What follows is a table of maximum atomic spin moment and volume per atom for 8 crystals of space group Pmmn, computed with PBE in VASP 6.6.1. Unlike the other columns, the mean atomic mass follows from the formula alone.

| crystal | max. spin moment of an atom (μB) | mean atomic mass (u) | volume per atom (Å³) |
|---|---|---|---|
| Rb3NiSn4 | 0.0 | 98.74 | 39.18 |
| Hf3Cr2Sn6 | 2.6 | 122.88 | 21.45 |
| La2CoPtSi2 | 0.0 | 98.00 | 20.73 |
| YV8Sb5 | 0.0 | 78.95 | 18.72 |
| Zr3Ga6Co2 | 0.8 | 73.63 | 16.29 |
| V2Mn3Ga6 | 2.9 | 62.28 | 14.74 |
| V3Mn2Ga6 | 2.5 | 61.91 | 14.45 |
| ZrNiB | 0.0 | 53.58 | 12.34 |

In this table, maximum atomic spin moment and volume per atom don't appear to be related in any clear way. Averaged over the 3 crystals that contain gallium, the maximum atomic spin moment is 2.1 μB, compared with 0.5 μB for the rest.